**Results for germanium-doped crystals: maximum atomic spin moment and gap between filled and empty levels**

The table lists maximum atomic spin moment and gap between filled and empty levels for 8 germanium-doped crystals, calculated with PBE in CP2K. Relaxation of the structures had been done separately with r2SCAN.

```
crystal	crystal structure	defect	max. spin moment of an atom (μB)	gap between filled and empty levels (eV)
Li3AlH6	R-3	Ge-doped, cell of 40 atoms	0.07	0.00
Na3SbO4	P-43n	Ge-doped, cell of 32 atoms	0.24	0.00
Zr3Si3N8	R3	Ge-doped, cell of 28 atoms	0.27	0.07
ScAl2BiO6	R3	Ge-doped, cell of 40 atoms	0.48	0.51
Al3B5N8	Cm	Ge-doped, cell of 32 atoms	0.48	0.04
YAlO3	R32	Ge-doped, cell of 40 atoms	0.49	0.40
TaNb3Al4O16	Immm	Ge-doped, cell of 24 atoms	0.49	0.00
Na3P	P6_3/mmc	Ge-doped, cell of 24 atoms	0.74	0.00
```

In this table, maximum atomic spin moment and gap between filled and empty levels appear unrelated.